We calculated the band gaps of 9 crystals of space group I4_1/a that contain oxygen. The method was HSEsol, and the program was VASP. The atomic positions and cells had been relaxed with PBEsol before these runs. The mean atomic mass is not a calculated result. It follows from the formula.

```
crystal   band gap (eV)  mean atomic mass (u)
VInO4             3.028                 38.29
AgReO4            3.047                 59.68
BiVO4             3.174                 53.99
LuVO4             4.081                 48.32
YVO4              4.245                 33.97
KTcO4             4.769                 33.35
HfTiO4            4.830                 48.39
Na2Si2O5          5.728                 20.24
K2Si2O5           6.101                 23.82
```

The band gap ranges from 3.028 eV for VInO4 to 6.101 eV for K2Si2O5. As a rule, the band gap is smaller where the mean atomic mass is higher. The rule does not always hold. Compare BiVO4 and VInO4: mean atomic mass 53.99 u and 38.29 u, band gap 3.174 eV and 3.028 eV. Here the crystal with the higher mean atomic mass has the larger band gap, against the trend.